Point defects in crystals that contain copper: defect formation energy, outward shift of the neighbours, maximum shift of a host atom and density of states near the Fermi level

This brief covers 9 point defects in crystals that contain copper. Their defect formation energy, outward shift of the neighbours, maximum shift of a host atom and density of states near the Fermi level were calculated with PBEsol, run in VASP.

```
crystal	crystal structure	defect	defect formation energy (eV)	mean outward shift of neighbours (Å)	max. shift of a host atom (Å)	DOS within 0.4 eV of the Fermi level (states/eV per atom)
Ti2AlCu	Pmmm	Ti-on-Cu antisite, cell of 32 atoms	0.79	0.03	0.09	1.01
Mg3CdCu8	P-4m2	Cu-on-Mg antisite (next to 12 Cu and 4 Mg), cell of 24 atoms	0.86	-0.04	0.12	0.37
CuO	P4_2/mmc	O vacancy, +1.5% biaxial strain in the (001) plane, cell of 31 atoms	0.91	-0.14	0.14	0.57
Cu2SnBi	P-6m2	Bi-on-Cu antisite, cell of 32 atoms	1.46	0.24	0.29	0.34
Cu7Ir	P4/mmm	Cu vacancy (site 1 of 4), cell of 31 atoms	1.50	-0.03	0.06	0.54
MgCuSb	I-4m2	Cu-on-Sb antisite, −1.5% biaxial strain in the (001) plane, cell of 24 atoms	1.61	0.00	0.13	0.19
ZrCu5	F-43m	Cu vacancy (16-fold site), cell of 23 atoms	1.74	0.00	0.03	0.50
Ba2CuHgO4	P4/mmm	O vacancy (6-fold site), cell of 31 atoms	2.54	-0.04	0.14	0.16
TiCu4As2P2	P4/mmm	As-on-Ti antisite, cell of 36 atoms	3.69	0.06	0.09	0.51
```

The largest outward shift of the neighbours belongs to the Bi-on-Cu antisite in Cu2SnBi and the smallest outward shift of the neighbours to the O vacancy in CuO. No clear link between the defect formation energy and the outward shift of the neighbours appears in these data. The defects are neutral, and their energies are for atoms exchanged with the pure elements.